## Calculated distance to the site's neighbours and change in volume per atom for point defects in crystals that contain titanium

The table below lists the distance to the site's neighbours and change in volume per atom of 11 point defects in crystals that contain titanium, which I calculated with LDA in GPAW.

| crystal | crystal structure | defect | mean distance to neighbours (Å) | change in volume (%) |
|---|---|---|---|---|
| HfTi3O8 | C222 | Sc-doped, cell of 36 atoms | 2.05 | 1.26 |
| SrTiO3 | cubic perovskite | 25% Bi | 2.10 | 8.29 |
| TiN | rock salt | 12.5% Sc | 2.13 | 1.91 |
| Ti3GeC2 | P6_3/mmc | 25% B | 2.17 | 2.08 |
| HfTiN2 | P4/mmm | 25% C | 2.18 | 1.47 |
| TiMo3N4 | P-3m1 | 25% S | 2.40 | 10.41 |
| Ti4AlN3 | P6_3/mmc | 16.7% S | 2.42 | 5.88 |
| TiS | NiAs type | 12.5% Se | 2.50 | 1.94 |
| TiRu | CsCl type | 25% W | 2.63 | 1.20 |
| TiSnS4 | P-3m1 | 25% Cl | 2.75 | 2.98 |
| TiGe2 | Fddd | 25% Hf | 2.80 | 3.04 |

In this set, knowing the change in volume per atom of a crystal tells me little about its distance to the site's neighbours. TiMo3N4 with 25% S has the largest change in volume per atom in the table, 10.41 %, and TiRu with 25% W has the smallest change in volume per atom, 1.20 %.